**Point defects in crystals that contain cobalt: computed distance to the site's neighbours, change in volume per atom and maximum atomic spin moment**

Using VASP at the LDA level, we obtain the distance to the site's neighbours, change in volume per atom and maximum atomic spin moment of 15 point defects in crystals that contain cobalt, listed in the table.

| crystal | crystal structure | defect | mean distance to neighbours (Å) | change in volume (%) | max. spin moment of an atom (μB) |
|---|---|---|---|---|---|
| MnCo2Si | Heusler | 12.5% Fe | 2.3796 | -0.3 | 2.7 |
| FeCoC2O6 | R-3 | Cr-doped, cell of 40 atoms | 1.9796 | -0.2 | 3.6 |
| Fe2CoNi | P4/mmm | 12.5% Li | 2.5526 | -0.1 | 2.5 |
| HfMnCoNi | F-43m | 12.5% Fe | 2.5464 | -0.1 | 2.9 |
| Co2Pd | CdI2 type | Ni-doped, cell of 27 atoms | 2.5329 | 0.0 | 1.7 |
| Fe7Co | Im-3m | Ni-doped, cell of 32 atoms | 2.4036 | 0.0 | 2.2 |
| Co3Ni3Pt2 | P-4m2 | 8.33% Cu, +0.8% biaxial strain in the (001) plane | 2.5520 | 0.1 | 1.6 |
| Al8Co3Ir5 | Amm2 | 10% Pd | 2.5694 | 0.3 | 0.0 |
| Fe3CoB2 | Fmm2 | 16.7% Mn, +1.6% biaxial strain in the (010) plane | 2.4362 | 0.4 | 1.6 |
| CoPdO2 | R-3m | 25% Fe | 1.8753 | 0.4 | 0.9 |
| Fe3Co | R-3m | 20% Zn | 2.4262 | 0.6 | 2.2 |
| TiFeCoRe | P4mm | 12.5% Hf | 2.7705 | 1.2 | 1.2 |
| Fe2CoNiB4 | Pm | 6.25% Al | 2.1949 | 3.5 | 0.5 |
| In2CoNi | P4/mmm | 25% Al | 2.7587 | 4.2 | 0.0 |
| CoSi | CsCl type | 12.5% In | 2.5973 | 9.8 | 0.0 |

Sorting by change in volume per atom, we find that the maximum atomic spin moment mostly falls as the change in volume per atom rises. A comparison of TiFeCoRe with 12.5% Hf and Al8Co3Ir5 with 10% Pd runs against this tendency. TiFeCoRe with 12.5% Hf has the larger change in volume per atom of the two (1.2 % against 0.3 %), while its maximum atomic spin moment (1.2 μB) is larger than that of Al8Co3Ir5 with 10% Pd (0.0 μB). A further exception appears for Fe3Co with 20% Zn and Co3Ni3Pt2 with 8.33% Cu. Although Fe3Co with 20% Zn has the larger change in volume per atom, with 0.6 % against 0.1 % for Co3Ni3Pt2 with 8.33% Cu, the calculation gives Fe3Co with 20% Zn a maximum atomic spin moment of 2.2 μB, which is larger than the 1.6 μB of Co3Ni3Pt2 with 8.33% Cu. CoSi with 12.5% In has the largest change in volume per atom in the table (9.8 %), and MnCo2Si with 12.5% Fe has the smallest change in volume per atom (-0.3 %).